Using UPET with PET-OMat-S, we computed the maximum zone-centre phonon frequency without LO shift and elastic constant C44 for a set of 19 crystals of space group P3m1, listed in the table that follows. Keep in mind that these calculations say nothing about whether every crystal here can be made. Some are known only on paper.

| crystal | max. phonon at Γ, no LO shift (cm⁻¹) | C44 (GPa) |
|---|---|---|
| Si5Ge3PbC3 | 762.2 | 50.6 |
| TiWC | 671.8 | 88.1 |
| Hf4PtSnC4 | 656.6 | 22.3 |
| TaNbWC3 | 634.0 | 208.7 |
| ZrHf2C2N | 630.2 | 172.5 |
| NbSnPbC | 625.6 | 25.3 |
| ZnCoO2 | 516.7 | 32.2 |
| TaNbMoP3 | 411.7 | 181.7 |
| MnCrGeP | 411.1 | 156.0 |
| Al3NiPd | 358.0 | 72.9 |
| Pt2RuMo3Si3 | 330.0 | 21.9 |
| AlIn2Sb2As | 300.3 | 19.4 |
| Cd5HgSe4S2 | 269.5 | 13.9 |
| Mg5In3 | 237.7 | 0.3 |
| Ge2SnPb | 209.9 | 20.1 |
| Zn3Te2Se | 205.4 | 19.1 |
| Ni2Cu3Au4Sn3 | 205.3 | 10.1 |
| In2SbAs | 188.1 | 16.8 |
| Sr2SbCl | 168.5 | 3.6 |

The maximum zone-centre phonon frequency without LO shift spans from 168.5 cm⁻¹ for Sr2SbCl up to 762.2 cm⁻¹ for Si5Ge3PbC3. Crystals with a higher maximum zone-centre phonon frequency without LO shift mostly have a higher elastic constant C44 as well, though the trend is not strict. Compare Hf4PtSnC4 with MnCrGeP: the maximum zone-centre phonon frequency without LO shift is higher for Hf4PtSnC4 (656.6 cm⁻¹ against 411.1 cm⁻¹), while the elastic constant C44 is lower (22.3 GPa against 156.0 GPa). The maximum zone-centre phonon frequency without LO shift hardly separates ZrHf2C2N from NbSnPbC (630.2 cm⁻¹ against 625.6 cm⁻¹), while the elastic constant C44 does, at 172.5 GPa and 25.3 GPa.